Substitution energy and density of states near the Fermi level for a set of point defects in crystals that contain tantalum: calculated values

For 10 point defects in crystals that contain tantalum, the substitution energy and density of states near the Fermi level were calculated with PBE using GPAW 26.7.0. The results are collected in the following table.

| crystal | crystal structure | defect | substitution energy (eV) | DOS within 0.4 eV of the Fermi level (states/eV per atom) |
|---|---|---|---|---|
| Ta3NbN4 | Pmm2 | Mo-doped, cell of 32 atoms | 1.46 | 0.09 |
| TaNb3Al12 | Pmmm | Ti-doped, cell of 32 atoms | 0.11 | 0.21 |
| ZrTaC2 | R-3m | Ti-doped, cell of 28 atoms | -0.29 | 0.28 |
| TaSiC2 | P3m1 | As-doped, cell of 36 atoms | 0.18 | 0.35 |
| TaNbWP3 | P3m1 | Pb-doped, cell of 24 atoms | 5.67 | 0.44 |
| Ta2Ga3 | P4/m | Cd-doped, cell of 30 atoms | 0.57 | 0.45 |
| TiTaAl4 | Imma | Si-doped, cell of 24 atoms | 0.13 | 0.49 |
| TiTaRe2 | Heusler | Nb-doped, cell of 32 atoms | 0.23 | 0.51 |
| Ta | bcc | Zr-doped, cell of 32 atoms | 0.50 | 1.32 |
| TaCo2 | cubic Laves | Nb-doped, cell of 24 atoms | 0.17 | 1.46 |

Sorting the crystals by substitution energy does not bring out any consistent trend in the density of states near the Fermi level. The defects considered are neutral. Their energies are given relative to the pure elements, with which atoms are exchanged.